Let us work through a set of 14 crystals that contain tantalum. Their formation energies were calculated with Quantum ESPRESSO 7.5 at the PBEsol level and are listed below. The mean atomic mass needs no calculation of the electronic structure. The formula is enough to give it.

```
crystal	structure	formation energy (eV/atom)	mean atomic mass (u)
HfTa2WO8	P-1	-2.6260	71.02
TaN	P-62m	-1.3939	97.48
Ta2NbN3	Pmm2	-1.3702	82.80
Ta3CoS6	P6_322	-1.1080	79.41
SrLi2TaNbSe7	Cmmm	-0.8848	77.35
TaAl2WN4	P3m1	-0.8662	59.35
SrTaP2I	Ima2	-0.7609	91.48
Ti4TaNbRu6	Amm2	-0.5901	89.31
Ti3TaNbRu5	Pm	-0.5539	92.28
TaNb3Sb2As2	Pmm2	-0.4020	106.63
TaWC2	R-3m	-0.2487	97.20
TaCd2N3	C2/m	-0.1948	74.63
TaCu	CsCl type	0.1844	122.25
Ta3NbSi4C8	I-4m2	0.2179	52.76
```

In this set of crystals, knowing the formation energy tells us little about the mean atomic mass. If we sort by formation energy, Ta3NbSi4C8 comes out on top with 0.2179 eV/atom and HfTa2WO8 ends up last with -2.6260 eV/atom.